**Calculated ionisation energy and band gap for sheets that contain oxygen**

The table below lists the ionisation energy and band gap of 6 sheets that contain oxygen, all calculated with LAK in VASP. The geometries were relaxed first, using rev-vdW-DF2, and then kept fixed for these calculations.

```
crystal          form  ionisation energy (eV)  band gap (eV)
ScHO2        3 layers                   5.626            4.8
PbHClO       2 layers                   6.174            3.6
PbC2O4       2 layers                   5.914            3.3
PbO          4 layers                   4.211            1.9
PdSeO3   single layer                   5.499            1.5
ZnPtO2       3 layers                   5.922            1.2
```

PbHClO comes out with the highest ionisation energy in the table, 6.174 eV, while PbO has the lowest, 4.211 eV. We looked for a link between the band gap and the ionisation energy, but in this table there is no clear one.